**The Fermi velocity, density of states near the Fermi level and maximum atomic spin moment of crystals that contain cobalt**

The table below lists the Fermi velocity, density of states near the Fermi level and maximum atomic spin moment of 11 crystals that contain cobalt, which we calculate with PBEsol in GPAW. We take the mean atomic mass directly from the formula rather than from the calculations.

```
crystal  structure  mean Fermi velocity (×10⁵ m/s)  mean atomic mass (u)  DOS within 0.2 eV of the Fermi level (states/eV per atom)  max. spin moment of an atom (μB)
Fe3Co         Cmmm                             3.2                    57                                                      0.903                              2.43
CoNiPd2       Pmmm                             2.8                    83                                                      1.189                              1.95
Co2AgIr       Pmm2                             2.5                   104                                                      1.062                              1.84
CoNiPt        P3m1                             3.4                   104                                                      1.144                              1.82
Co2NiPt       P3m1                             3.6                    93                                                      0.866                              1.79
CoNi          Pmmn                             2.8                    59                                                      1.067                              1.69
Co3Cu        P-6m2                             2.8                    60                                                      0.991                              1.60
CoAu2Sn    Heusler                             2.7                   143                                                      1.143                              1.37
InCo2Ni       Cmmm                             1.9                    73                                                      1.529                              1.22
Al2CoCu       P4mm                             4.6                    44                                                      0.417                              0.67
AlCo2Cu     P4/mmm                             1.9                    52                                                      1.238                              0.64
```

On the whole, the density of states near the Fermi level falls as the Fermi velocity rises, with some exceptions. An exception is CoNiPd2: its Fermi velocity of 2.8 ×10⁵ m/s is higher than that of Co2AgIr (2.5 ×10⁵ m/s), while its density of states near the Fermi level of 1.189 states/eV per atom is higher than that of Co2AgIr (1.062 states/eV per atom).